Results for crystals of space group P1: longitudinal speed of sound, Young's modulus and Poisson's ratio

Below are longitudinal speed of sound, Young's modulus and Poisson's ratio for 7 crystals of space group P1, as obtained from calculations with PET-MAD-S 1.6 in UPET.

```
crystal	longitudinal speed of sound (km/s)	Young's modulus (GPa)	Poisson's ratio
Li2ZnGeTe2Se2	3.441	39.02	0.30
In2Se2S	2.975	35.08	0.27
HfZn3AlGa2	4.548	121.07	0.26
TaNb3As3P	5.689	229.75	0.26
Nb2AsP	6.301	235.30	0.26
Be2SiSnSb3As	4.651	94.02	0.24
GaInAu2S6	2.999	43.59	0.23
```

Of all entries, Nb2AsP shows the highest longitudinal speed of sound (6.301 km/s) and In2Se2S the lowest (2.975 km/s). Young's modulus and longitudinal speed of sound tend to move together here. Crystals with a higher Young's modulus mostly show a higher longitudinal speed of sound. HfZn3AlGa2 and Be2SiSnSb3As do not follow this tendency. HfZn3AlGa2 has the higher Young's modulus (121.07 GPa against 94.02 GPa), but its longitudinal speed of sound is lower (4.548 km/s against 4.651 km/s). Of the crystals listed, 3 contain arsenic. Their mean longitudinal speed of sound is 5.547 km/s, against 3.491 km/s for the others.